Calculated band gaps of 6 crystals of space group R3 that contain oxygen (PBEsol, Quantum ESPRESSO). The mean atomic mass requires no calculation, only the formula.

| crystal | mean atomic mass (u) | band gap (eV) |
|---|---|---|
| GaAuSn2O6 | 60.0 | 0.0 |
| Mn3WO6 | 44.5 | 0.7 |
| Mn3TeO6 | 38.8 | 0.0 |
| Mn3SeO6 | 34.0 | 0.4 |
| TiCr3O6 | 30.0 | 0.0 |
| Mn3SO6 | 29.3 | 0.6 |

The series Mn3SO6 0.6 eV, Mn3SeO6 0.4 eV, Mn3TeO6 0.0 eV changes one element down a group, and the band gap drops with each step. No clear link between mean atomic mass and band gap appears in these data.

PBEsol usually gives band gaps below the measured ones.